### Data set on sheets that contain molybdenum: ionisation energy and electron affinity

For 10 sheets that contain molybdenum, the ionisation energy and electron affinity were computed with PBEsol using Quantum ESPRESSO 7.5, and the results are collected in the following table.

```
crystal,ionisation energy (eV),electron affinity (eV)
Mo2TeSe2S,5.25,3.7
WMo3Se8,5.30,3.8
WMoSe2S2,5.49,3.8
Mo2TeS3,5.31,3.9
MoSeS,5.61,4.0
MoCl3,5.24,4.8
Ta2MoS6,5.90,5.7
V2MoS6,5.91,5.9
Nb2MoS6,5.98,5.9
V2MoSiO10,8.34,6.3
```

The electron affinities range from 3.7 eV for Mo2TeSe2S to 6.3 eV for V2MoSiO10. In general, the electron affinity is larger where the ionisation energy is higher. A counterexample is WMoSe2S2, whose ionisation energy (5.49 eV) is higher than that of MoCl3 (5.24 eV) but whose electron affinity (3.8 eV) is smaller than the value for MoCl3 (4.8 eV).